The calculations used r2SCAN in GPAW 26.7.0 and cover 14 point defects in crystals that contain niobium. For each, the table gives the density of states near the Fermi level and defect formation energy.

```
crystal     crystal structure                                                     defect  DOS within 0.4 eV of the Fermi level (states/eV per atom)  defect formation energy (eV)
NbW4                   I4/mmm                         W-on-Nb antisite, cell of 25 atoms                                                       0.38                           0.2
TaNbVC3                  P3m1                                V vacancy, cell of 23 atoms                                                       0.31                           4.3
Nb3MoCN2                 I4mm                          N-on-C antisite, cell of 35 atoms                                                       0.44                          -1.3
TiTa2NbC4                 R3m          Ti-on-Ta antisite (site 2 of 2), cell of 32 atoms                                                       0.32                          -1.0
Ti3NbO8                  Cmmm                 Ti vacancy (site 1 of 2), cell of 23 atoms                                                       0.46                          10.5
TaNb3N4                 P-6m2          Ta-on-Nb antisite (site 2 of 2), cell of 32 atoms                                                       0.17                           0.2
HfTiNb2Si4                R3m                 Nb vacancy (site 1 of 2), cell of 31 atoms                                                       0.47                           2.2
Ta2NbC3                 P-6m2                               Nb vacancy, cell of 35 atoms                                                       0.30                           4.2
TaNbC                    P3m1                                C vacancy, cell of 26 atoms                                                       0.43                           3.2
Nb2AsC               P6_3/mmc                         As-on-C antisite, cell of 32 atoms                                                       0.35                           2.2
Ta2NbVC4                 Pmm2                                V vacancy, cell of 31 atoms                                                       0.35                           3.8
TiTaNbC3                 I4mm  C vacancy (next to 1 Nb, 1 Ta and 4 Ti), cell of 29 atoms                                                       0.32                           0.9
Nb3Ga                   Pm-3n                        Ga-on-Nb antisite, cell of 32 atoms                                                       0.96                           0.6
TiNbC2                   R-3m                        Nb-on-Ti antisite, cell of 28 atoms                                                       0.31                           0.7
```

In this table, the defect formation energy and the density of states near the Fermi level show no clear relation. The Ga-on-Nb antisite in Nb3Ga shows the highest density of states near the Fermi level, 0.96 states/eV per atom. At the other end, the Ta-on-Nb antisite in TaNb3N4 has the lowest density of states near the Fermi level, 0.17 states/eV per atom. All defects are neutral. Their energies refer to atoms exchanged with the pure elements.